Results for crystals of two elements: product of resistivity and mean free path and volume per atom

The table lists product of resistivity and mean free path and volume per atom for 10 crystals of two elements, calculated with PBEsol in VASP.

```
crystal,structure,resistivity × mean free path (×10⁻¹⁶ Ω m²),volume per atom (Å³)
K3Ba,Fm-3m,22.737,67.944
ZrIn,P4/nmm,9.046,22.401
Hf2Hg,I4/mmm,12.441,20.939
LuC2,I4/mmm,9.591,12.372
LiAg,CsCl type,9.438,15.030
NbP,WC type,39.357,15.573
Ge5C,P3m1,107.232,19.098
Ni3Ge,Cu3Au type,25.481,10.958
NiCu3,P-6m2,7.207,11.062
HfBr2,fluorite,11.620,23.029
```

The largest volume per atom belongs to K3Ba (67.944 Å³), the smallest to Ni3Ge (10.958 Å³). No clear trend links product of resistivity and mean free path to volume per atom in this table.